This table gives density and band gap for 10 crystals with the zinc-blende structure. The values are not measured. They were calculated with vdW-DF3-opt2, using Quantum ESPRESSO.

```
crystal  density (g/cm³)  band gap (eV)
BP                  2.96           1.25
HgTe                7.58           0.00
ZnSe                5.25           1.08
HgSe                7.76           0.00
BAs                 5.12           1.19
CdSe                5.48           0.34
ZnTe                5.61           1.10
GaN                 6.03           1.61
BN                  3.48           4.47
ZnS                 4.14           1.96
```

The table shows a tendency for the band gap to decrease as the density increases. Some crystals do not fit this tendency. The tendency does not hold for GaN and ZnSe. For GaN, the density is 6.03 g/cm³ and the band gap is 1.61 eV. For ZnSe, they are 5.25 g/cm³ and 1.08 eV. So GaN has the higher density but the larger band gap.

ZnS and BP break the tendency too. The density of ZnS is higher, at 4.14 g/cm³ compared with 2.96 g/cm³ for BP, but its band gap is larger, at 1.96 eV compared with 1.25 eV. The series BN 4.47 eV, BP 1.25 eV, BAs 1.19 eV differs in one element only, which moves down a group of the periodic table. Along the series the band gap decreases at every step. Averaged over the 3 crystals that contain boron, the band gap is 2.30 eV. Averaged over the rest, it is 0.87 eV.